**Calculated mean nearest-neighbour distance and band gap for crystals of space group P-3m1 that contain bismuth**

The table lists mean nearest-neighbour distance and band gap for 8 crystals of space group P-3m1 that contain bismuth. All values were calculated with PBE in CP2K.

```
crystal	mean nearest-neighbour distance (Å)	band gap (eV)
Bi2SO2	2.5030	1.458
Ga2InBiO6	2.0443	0.749
Cs4TaBiCl12	2.7709	1.359
NbBiTe2	3.0193	0.000
Nb2BiSbS4	2.5817	0.000
CaMg2Bi2	3.0488	0.387
Ni2Bi3	2.7659	0.000
Pb4Bi2O9	2.2915	0.000
```

Knowing the band gap of a crystal in this table says little about its mean nearest-neighbour distance.